Point defects in crystals that contain tantalum: change in volume per atom, substitution energy and maximum gap near the Fermi level

Here we look at 16 point defects in crystals that contain tantalum. Their change in volume per atom, substitution energy and maximum gap near the Fermi level were calculated in the unnamed plane-wave code with r2SCAN, and the table below shows the results.

```
crystal,crystal structure,defect,change in volume (%),substitution energy (eV),max. gap near the Fermi level (eV)
Li7TaO6,R3,"Na-doped, cell of 28 atoms",3.54,1.377,4.9
Ba4Ta2O9,P6_3/m,"Ti-doped, cell of 30 atoms",-0.85,2.468,4.3
TaInO4,P2/c,"Zn-doped, cell of 24 atoms",-1.48,3.077,4.2
Sr2TaGaO6,I4/m,"F-doped, cell of 30 atoms",1.01,1.421,4.1
LaTaO4,Cmc2_1,"Hf-doped, cell of 24 atoms",-3.67,1.826,4.0
CaTa4O11,P6_322,"Hf-doped, cell of 32 atoms",1.91,1.111,3.3
Ba2LaTaO6,R-3,"S-doped, cell of 30 atoms",3.38,2.704,3.3
Y2TaNbO8,C2,"Br-doped, cell of 24 atoms",8.03,5.666,3.0
Ta2O5,C2/c,"Ge-doped, cell of 28 atoms",-1.63,7.311,2.9
LiTaO3,R3c,"Nb-doped, cell of 40 atoms",1.47,3.451,2.8
Y3TaO7,Cmcm,"Mo-doped, cell of 44 atoms",-0.35,3.956,1.7
TaNO,C2/m,"Bi-doped, cell of 48 atoms",1.33,7.677,1.6
Ta3N5,Cmcm,"V-doped, cell of 48 atoms",-0.72,1.646,1.4
MgTa2O6,P4_2/mnm,"Ru-doped, cell of 36 atoms",-0.75,7.573,1.4
TaBiO4,P-1,"Ge-doped, cell of 24 atoms",-0.57,1.488,1.3
TaCu3Te4,P-43m,"P-doped, cell of 32 atoms",-1.32,0.893,1.2
```

A plot of the substitution energy against the maximum gap near the Fermi level would show the points scattered without a clear trend. As for the maximum gap near the Fermi level, the two ends of the range are marked by Na-doped Li7TaO6 with 4.9 eV and by P-doped TaCu3Te4 with 1.2 eV. All defects here are neutral, and their energies refer to atoms exchanged with the pure elements.